For 19 crystals that contain ruthenium, the degree of spin polarisation near the Fermi level and net spin moment per atom were calculated with r2SCAN using VASP, and the results are given below. These calculations started from structures that had already been relaxed with PBEsol. The mean atomic mass required no calculation. It was determined from the formula of each crystal.

| crystal | degree of spin polarisation (%) | mean atomic mass (u) | net moment per atom (μB) |
|---|---|---|---|
| Sr2NbRuO6 (I4/m) | 99.8 | 46.52 | 0.10 |
| TaRuSn2O6 (Fm-3m) | 99.5 | 61.54 | 0.10 |
| CaZrRu2O6 (R32) | 98.8 | 42.94 | 0.20 |
| ZrRuSnPbO6 (Imm2) | 100.0 | 61.42 | 0.20 |
| Sr2ZrRuO6 (I4/m) | 100.0 | 46.35 | 0.20 |
| RuSnPb2O6 (I4/m) | 98.5 | 73.02 | 0.20 |
| CoRuSi2 (P2_1) | 25.5 | 54.04 | 0.25 |
| BaRu2PbO6 (I-42m) | 79.2 | 64.27 | 0.40 |
| FeRuAs2O6 (R3m) | 26.6 | 40.28 | 0.47 |
| LaFeRu2O6 (R3) | 2.5 | 49.29 | 0.49 |
| AlRu3 (Fm-3m) | 39.8 | 82.55 | 0.62 |
| FeRuBi2O6 (P4/mmm) | 58.7 | 67.09 | 0.62 |
| TaCo2Ru2W (Imm2) | 3.5 | 114.13 | 0.62 |
| Co2Ni2Pt3Ru (P4mm) | 36.0 | 115.20 | 0.64 |
| TiCoNiRu (F-43m) | 52.9 | 66.64 | 0.70 |
| Fe2PdRu (Pmmm) | 11.1 | 79.80 | 1.40 |
| Mn3Ru3Sn2 (P4mm) | 14.5 | 88.18 | 1.45 |
| GaFe2Ru (Heusler) | 56.6 | 70.62 | 1.63 |
| Fe6Ru (C2/m) | 2.0 | 62.31 | 2.31 |

A larger net spin moment per atom generally went together with a lower degree of spin polarisation near the Fermi level. GaFe2Ru was an exception when compared with LaFeRu2O6. Its net spin moment per atom was larger, 1.63 μB against 0.49 μB, and yet its degree of spin polarisation near the Fermi level was higher, 56.6 % against 2.5 %. The 3 crystals that contain zirconium had a mean degree of spin polarisation near the Fermi level of 99.6 %, the others one of 44.2 %.